# Calculated density of states near the Fermi level and maximum atomic spin moment for point defects in crystals that contain iron

This entry gives density of states near the Fermi level and maximum atomic spin moment for 8 point defects in crystals that contain iron. The values come from HSE06 calculations in the unnamed code. Geometries were not relaxed here. They were taken from a relaxation with r2SCAN.

| crystal | crystal structure | defect | DOS within 0.4 eV of the Fermi level (states/eV per atom) | max. spin moment of an atom (μB) |
|---|---|---|---|---|
| Fe | fcc | Cd-doped, cell of 27 atoms | 0.55 | 3.14 |
| FeIr4 | I4/m | Al-doped, cell of 30 atoms | 0.52 | 3.63 |
| GaFe3 | P6_3/mmc | middle pair of Ni dopants, cell of 24 atoms | 0.33 | 3.11 |
| Fe6Ge2B | P-62m | Si-doped, cell of 27 atoms | 0.31 | 2.83 |
| Fe2B | I4/mcm | C-doped, cell of 24 atoms | 0.30 | 2.90 |
| Fe5SiB2 | I4/mcm | Co-doped, cell of 32 atoms | 0.28 | 2.88 |
| FeCo2Si | Heusler | Ni-doped, cell of 32 atoms | 0.11 | 3.36 |
| Ba3FeBi2O9 | P-3m1 | O vacancy (next to 2 Bi), cell of 29 atoms | 0.07 | 3.92 |

The maximum atomic spin moment of the O vacancy in Ba3FeBi2O9 is 3.92 μB, the largest here. The maximum atomic spin moment of Si-doped Fe6Ge2B is 2.83 μB, the smallest here. In this table, maximum atomic spin moment and density of states near the Fermi level show no clear relation. Compare Cd-doped Fe with GaFe3 (middle pair of Ni dopants). Maximum atomic spin moment: 3.14 μB and 3.11 μB, nearly the same. Density of states near the Fermi level: 0.55 states/eV per atom and 0.33 states/eV per atom, clearly different.